Calculated values (PBE, the unnamed code) of the distance to the site's neighbours and maximum gap near the Fermi level are tabulated for 8 point defects in crystals that contain indium.

```
crystal     crystal structure                      defect  mean distance to neighbours (Å)  max. gap near the Fermi level (eV)
AlInAs2                  Ima2  Cd-doped, cell of 32 atoms                           2.6483                                0.28
GaInHgTe4                 I-4  Cd-doped, cell of 35 atoms                           2.8547                                0.62
Y2ScInN4                I-4m2  Ti-doped, cell of 32 atoms                           2.2273                                0.85
Sc4AlInN6                C2/m                     8.33% O                           2.2950                                1.04
BaSrIn2O5                  Cc   Y-doped, cell of 36 atoms                           2.6020                                1.13
Al2Ga3InN6                 Cm   O-doped, cell of 36 atoms                           2.0175                                1.45
Al2GaInO6                  Cm  Hg-doped, cell of 30 atoms                           2.3106                                1.62
ScGaIn2O6                  R3  Ge-doped, cell of 40 atoms                           1.9809                                2.01
```

Crystals with a larger maximum gap near the Fermi level mostly have a smaller distance to the site's neighbours. An exception is Y-doped BaSrIn2O5: its maximum gap near the Fermi level is larger than that of Ti-doped Y2ScInN4 (1.13 eV against 0.85 eV), yet its distance to the site's neighbours is larger (2.6020 Å against 2.2273 Å). The largest distance to the site's neighbours in the table is found for Cd-doped GaInHgTe4 (2.8547 Å), the smallest for Ge-doped ScGaIn2O6 (1.9809 Å). Averaged over the 3 crystals that contain scandium, the distance to the site's neighbours is 2.1677 Å. Over the remaining crystals it is 2.4866 Å.